We calculated the elastic constant C11, Young's modulus and volume per atom of 18 crystals that contain nitrogen. The method was SevenNet-0. The program was SevenNet. The results are collected in the table below.

| crystal | structure | C11 (GPa) | Young's modulus (GPa) | volume per atom (Å³) |
|---|---|---|---|---|
| B8AsP3N4 | R3m | 417.60 | 217 | 8.90 |
| V2CrWN4 | P-3m1 | 430.18 | 201 | 9.14 |
| ScGa3N4 | Pm-3m | 348.61 | 310 | 10.31 |
| Ni2Cu2N | P4/mmm | 328.54 | 146 | 10.67 |
| HfTiN2 | P-3m1 | 417.18 | 311 | 10.71 |
| Hf2Nb2CrN5 | R3m | 329.21 | 135 | 10.93 |
| HfTiCN | P4/mmm | 511.88 | 369 | 11.10 |
| TaNb5C3N3 | P-62m | 383.71 | 237 | 11.20 |
| Sc6InN7 | R-3m | 311.97 | 234 | 11.66 |
| Si2PbN4 | I-42d | 221.67 | 151 | 12.21 |
| Zr2NO | R-3m | 278.24 | 134 | 12.27 |
| YSc2InN4 | P4/mmm | 309.66 | 242 | 12.85 |
| Sc2AgGeN4 | P-6m2 | 203.96 | 101 | 13.41 |
| Hf4CN2 | I4/mmm | 395.31 | 223 | 13.69 |
| Ta4CN | P31m | 376.27 | 209 | 13.84 |
| ZrHf2N2 | R3m | 287.54 | 146 | 14.21 |
| YGaN2 | P-4m2 | 181.83 | 94 | 15.21 |
| Nb4N | Pm-3m | 241.53 | 90 | 16.34 |

The elastic constant C11 is highest for HfTiCN. Its value is 511.88 GPa. The elastic constant C11 is lowest for YGaN2. Its value is 181.83 GPa. There is a tendency in the table. Crystals with a higher Young's modulus generally show a higher elastic constant C11. It holds for most crystals, but not necessarily for all. The trend has exceptions, and ScGa3N4 and V2CrWN4 are one example. ScGa3N4 has a higher Young's modulus than V2CrWN4 (310 GPa versus 201 GPa). Still, the elastic constant C11 of ScGa3N4 is lower (348.61 GPa versus 430.18 GPa). Likewise, YSc2InN4 and Ta4CN do not fit the tendency. The Young's modulus of YSc2InN4, 242 GPa, is higher than the 209 GPa of Ta4CN. Even so, YSc2InN4 has the lower elastic constant C11. Its value is 309.66 GPa, while Ta4CN has 376.27 GPa.